The following table reports calculated density and volume per atom for 7 crystals of space group R-3m that contain boron. The calculations were made with PBEsol, and GPAW was used throughout. The values of mean atomic mass are taken from the formula of each crystal and were not calculated.

```
crystal	density (g/cm³)	mean atomic mass (u)	volume per atom (Å³)
BAs	5.164	43	13.79
B4C	2.506	11	7.32
Nb2VB6	6.406	34	8.69
BSb	6.088	66	18.08
Hf2BC	12.114	95	13.02
NbV2B6	5.816	29	8.24
Sc2TiB6	4.015	23	9.31
```

The density generally increases with the mean atomic mass. Where the mean atomic mass is higher, the density is for the most part higher too. An exception is found in BAs and Nb2VB6. The mean atomic mass of BAs is higher (43 u against 34 u), but its density, at 5.164 g/cm³, is lower than that of Nb2VB6, at 6.406 g/cm³.

The lower density of BAs compared with Nb2VB6 follows from its volume per atom. At 13.79 Å³ against 8.69 Å³, this outweighs the heavier atoms of BAs. Of the crystals in the table, Hf2BC has the highest density, at 12.114 g/cm³, and B4C the lowest, at 2.506 g/cm³.